Calculations with PBEsol, carried out in VASP, provide the shear modulus, minimum direct gap and mean nearest-neighbour distance of the 8 crystals that contain aluminium listed in the table below. It should be kept in mind that the mean atomic mass follows from the formula and is therefore not an outcome of the calculations.

```
crystal      structure  shear modulus (GPa)  minimum direct gap (eV)  mean nearest-neighbour distance (Å)  mean atomic mass (u)
ScAlB2N4            Pm                  102                      2.4                               1.6527                 18.70
AlGaS3             R-3                   40                      1.8                               2.3715                 38.58
Al2Ga2P3Cl3         C2                   30                      1.2                               2.3551                 39.27
Y2ScAlN4         P-42m                   35                      0.8                               2.0511                 38.22
AlInS3             R-3                   36                      1.7                               2.4228                 47.60
NbAlO4        P2_12_12                  104                      2.6                               1.9173                 30.65
AlGaIn2O6          R-3                   87                      2.0                               1.9590                 42.23
Al3GaSb2As2       Cmm2                   34                      0.4                               2.5282                 68.00
```

The shear modulus ranges from 30 GPa for Al2Ga2P3Cl3 to 104 GPa for NbAlO4. The shear modulus and the minimum direct gap tend to increase together: crystals with a higher shear modulus mostly show a larger minimum direct gap. Compared with Al2Ga2P3Cl3, Y2ScAlN4 has the higher shear modulus (35 GPa against 30 GPa) and nevertheless the smaller minimum direct gap (0.8 eV against 1.2 eV), contrary to the tendency.